## Debye temperature, longitudinal speed of sound, minimum optical phonon frequency and elastic constant C11 in elemental crystals

Here we look at 15 elemental crystals. The table shows their Debye temperature, longitudinal speed of sound, minimum optical phonon frequency and elastic constant C11. We calculated these values with PBE, using VASP 6.6.1.

| crystal | structure | elastic Debye temperature (K) | longitudinal speed of sound (km/s) | min. optical phonon at Γ (cm⁻¹) | C11 (GPa) |
|---|---|---|---|---|---|
| In | hcp | 80.47 | 2.4 | 30.8 | 42.0 |
| Bi | R-3m | 107.68 | 2.2 | 74.3 | 66.0 |
| Se | P3_221 | 128.11 | 2.0 | 86.8 | 7.6 |
| Te | P3_121 | 156.58 | 2.6 | 82.0 | 28.8 |
| Te | P3_221 | 157.02 | 2.6 | 82.0 | 28.8 |
| Sb | R-3m | 201.19 | 3.2 | 104.1 | 88.8 |
| Zr | hcp | 268.29 | 4.6 | 76.2 | 143.4 |
| Ge | P4_32_12 | 326.10 | 4.4 | 48.8 | 137.7 |
| Li | hcp | 346.52 | 5.9 | 108.4 | 21.2 |
| Ir | hcp | 350.70 | 5.0 | 118.8 | 598.0 |
| Sc | hcp | 368.85 | 5.7 | 133.0 | 100.2 |
| Ti | hcp | 403.66 | 6.1 | 132.2 | 172.1 |
| Os | hcp | 466.09 | 5.8 | 161.6 | 740.0 |
| Ti | P6/mmm | 469.65 | 6.5 | 135.3 | 195.9 |
| Si | R-3 | 616.97 | 8.0 | 130.8 | 177.8 |

- Let us start with the elastic constant C11. Os has the highest elastic constant C11 in the table, at 740.0 GPa. Se has the lowest, at 7.6 GPa.
- Now compare the Debye temperature with the elastic constant C11. Crystals with a higher Debye temperature mostly have a higher elastic constant C11 as well. This is a tendency, not a strict rule.
- Not every crystal follows this trend. Compare Li with Bi. Li has the higher Debye temperature of the two, 346.52 K against 107.68 K. Yet its elastic constant C11 is lower, 21.2 GPa against 66.0 GPa.
- Look at Li and Ir. They nearly share the same Debye temperature: 346.52 K against 350.70 K. But the elastic constant C11 of Li is 21.2 GPa, while that of Ir is 598.0 GPa.